For 8 crystals that contain gallium, the band gap and volume per atom were calculated with PBEsol, using the unnamed plane-wave code. The results are given in the table below. The mean atomic mass follows from the chemical formula alone and is not a result of the calculations.

```
crystal,band gap (eV),mean atomic mass (u),volume per atom (Å³)
AlGa3Sb4 (Amm2),0.2,90.40,28.7
GaSbAs2 (P-4m2),0.0,85.33,27.3
GaSb3 (Fm-3m),0.0,108.75,24.2
GaIn3P4 (P-43m),0.8,67.26,24.0
GaAs (P4_2/mnm),0.5,72.32,23.9
Ga4SbP3 (P-43m),0.3,61.70,22.0
Ga2O (P-3m1),0.0,51.81,15.0
GaO (P4_2/mnm),0.0,42.86,14.2
```

Of all crystals listed, AlGa3Sb4 has the largest volume per atom (28.7 Å³), while GaO has the smallest (14.2 Å³). In most cases, the crystals with a higher mean atomic mass are also those with a larger volume per atom. One exception concerns GaSb3 and AlGa3Sb4. The mean atomic mass is higher for GaSb3 (108.75 u) than for AlGa3Sb4 (90.40 u), while the volume per atom of GaSb3, at 24.2 Å³, is smaller than that of AlGa3Sb4, at 28.7 Å³. For the 4 crystals that contain antimony, the volume per atom averages 25.6 Å³. The other crystals average 19.3 Å³. Band gaps calculated with PBEsol are usually smaller than measured ones.